## Crystals of space group Cm that contain oxygen: band gaps

This table gives calculated values of the band gaps for 10 crystals of space group Cm that contain oxygen. The calculations used PBE as implemented in VASP 6.6.1. The mean atomic mass follows from the formula alone and does not come from the calculations.

```
crystal    mean atomic mass (u)  band gap (eV)
In6O                     100.70            0.0
PbO                      111.60            0.2
La2SnO4                   65.79            1.8
TaBi3O7                   83.63            1.9
HfSn3O8                   55.22            2.1
ZnBe2SO3                  23.35            2.5
ZrTiAl2O7                 27.73            2.5
MgO                       20.15            2.7
TiO2                      26.62            2.9
Al3GaO6                   24.67            3.7
```

Crystals with a larger band gap tend to have a lower mean atomic mass. TiO2 and ZnBe2SO3 go against this tendency. The band gap of TiO2 is larger (2.9 eV against 2.5 eV), while its mean atomic mass is higher: 26.62 u against 23.35 u. Among these crystals, the band gap is largest for Al3GaO6 and smallest for In6O, at 3.7 eV and 0.0 eV respectively. With PBE, calculated band gaps tend to come out smaller than the measured values.